**Crystals that contain magnesium compared by Poisson's ratio, density, bulk modulus and shear modulus**

The table below lists the Poisson's ratio, density, bulk modulus and shear modulus of 13 crystals that contain magnesium, all calculated with MEAM in LAMMPS.

```
crystal           Poisson's ratio  density (g/cm³)  bulk modulus (GPa)  shear modulus (GPa)
YMg (CsCl type)             0.287            3.532                  45                 22.3
YMg (P-6m2)                 0.271            3.300                  39                 20.9
MgAl7 (P-6m2)               0.321            2.542                  69                 27.9
MgAl (WC type)              0.300            2.142                  50                 23.1
MgAl (R-3m)                 0.296            2.142                  50                 23.6
Mg5Al3 (Amm2)               0.309            2.032                  47                 20.4
LiMg7 (Im-3m)               0.278            1.637                  34                 17.7
LiMg3 (Fm-3m)               0.295            1.505                  30                 14.1
Li3Mg5 (Im-3m)              0.241            1.399                  20                 12.3
LiMg (CsCl type)            0.220            1.312                  21                 14.4
Li5Mg3 (Cmmm)               0.233            1.114                  17                 11.1
Li3Mg (Fm-3m)               0.332            0.920                  16                  6.2
Li7Mg (Im-3m)               0.331            0.731                   8                  3.2
```

The shear modulus and the density tend to rise together: a higher shear modulus mostly goes with a higher density. Compare MgAl (R-3m) with YMg (P-6m2). The shear modulus is 23.6 GPa for MgAl (R-3m) and 20.9 GPa for YMg (P-6m2), so MgAl (R-3m) has the higher shear modulus, but its density is lower: 2.142 g/cm³ against 3.300 g/cm³.

The 7 crystals that contain lithium have a mean density of 1.231 g/cm³, the others a mean of 2.615 g/cm³. For the density, the extremes are YMg (CsCl type) (3.532 g/cm³) and Li7Mg (0.731 g/cm³), the former being the highest and the latter the lowest.